**Films that contain silicon: surface energy, mean nearest-neighbour distance, ionisation energy and electron affinity**

Each row of the table is one of 8 films that contain silicon, and the columns give the surface energy, mean nearest-neighbour distance, ionisation energy and electron affinity. All values come from calculations with LDA, run in GPAW.

```
crystal           crystal structure    film  surface energy (J/m²)  mean nearest-neighbour distance (Å)  ionisation energy (eV)  electron affinity (eV)
SiO2(110)                    C222_1  12.9 Å                    1.8                                 1.60                    7.10                    4.86
Si2GeN4(010)                 P2_1/m   5.9 Å                    2.8                                 1.69                    6.41                    4.75
ZrSiO4(110)                I4_1/amd   9.3 Å                    1.5                                 1.71                    8.10                    3.72
Ge2SiN4(010)                 P2_1/m   7.5 Å                    2.6                                 1.74                    6.13                    5.18
SiSe2O6(010)                 P2_1/c   6.5 Å                    1.2                                 1.76                    7.30                    4.84
Si2GeSnC2(11-20)               P3m1   6.9 Å                    1.2                                 1.96                    4.60                    4.48
Si2GeC(11-20)                  P3m1   8.6 Å                    0.4                                 2.05                    4.75                    4.71
NaAlSi(100)                  P4/nmm   8.1 Å                    0.7                                 2.66                    3.50                    3.47
```

There is a tendency, with some exceptions, for the mean nearest-neighbour distance to be smaller in crystals where the surface energy is higher. Si2GeN4(010) and SiO2(110) go against this tendency. The surface energy of Si2GeN4(010) (2.8 J/m²) is higher than that of SiO2(110) (1.8 J/m²), yet its mean nearest-neighbour distance (1.69 Å) is larger than the mean nearest-neighbour distance of SiO2(110) (1.60 Å).